Crystals of space group I-4 that contain tellurium compared by volume per atom, transverse speed of sound, minimum optical phonon frequency and elastic constant C12

Below, volume per atom, transverse speed of sound, minimum optical phonon frequency and elastic constant C12 for 6 crystals of space group I-4 that contain tellurium. All of it was calculated in UPET at the PET-MAD-S 1.6 level.

```
crystal,volume per atom (Å³),transverse speed of sound (km/s),min. optical phonon at Γ (cm⁻¹),C12 (GPa)
MgCu2PbTe4,31.001,1.5,48,37
MgCu2SnTe4,30.005,1.8,53,39
Cu2HgSnTe4,30.380,1.6,39,40
MgCu2GeTe4,28.459,1.9,54,40
AlGaCu2Te4,27.426,2.0,57,42
MgTiCu2Te4,28.720,1.5,50,46
```

The minimum optical phonon frequency spans from Cu2HgSnTe4, at 39 cm⁻¹, to AlGaCu2Te4, at 57 cm⁻¹. Crystals with a higher minimum optical phonon frequency tend to have a smaller volume per atom, though not in every case. Take MgCu2PbTe4 and Cu2HgSnTe4: the minimum optical phonon frequency is higher for MgCu2PbTe4 (48 cm⁻¹ against 39 cm⁻¹), but the volume per atom is larger (31.001 Å³ against 30.380 Å³).